**Single layers and their calculated maximum atomic spin moment and band gap**

The table below lists the maximum atomic spin moment and band gap of 6 single layers, calculated with LDA in CP2K 2026.2. All structures used here were relaxed beforehand with r2SCAN+rVV10.

| crystal | max. spin moment of an atom (μB) | band gap (eV) |
|---|---|---|
| CrSBr | 3.21 | 0.26 |
| NiIClO8 | 1.53 | 1.06 |
| MnSb2F12 | 4.83 | 1.83 |
| MnGeTe3 | 4.24 | 0.00 |
| CrCl3 | 3.12 | 1.58 |
| NiH2O2 | 1.58 | 1.12 |

Among the crystals considered, MnSb2F12 has the largest band gap (1.83 eV) and MnGeTe3 the smallest (0.00 eV). No clear relation between the band gap and the maximum atomic spin moment is apparent in these data.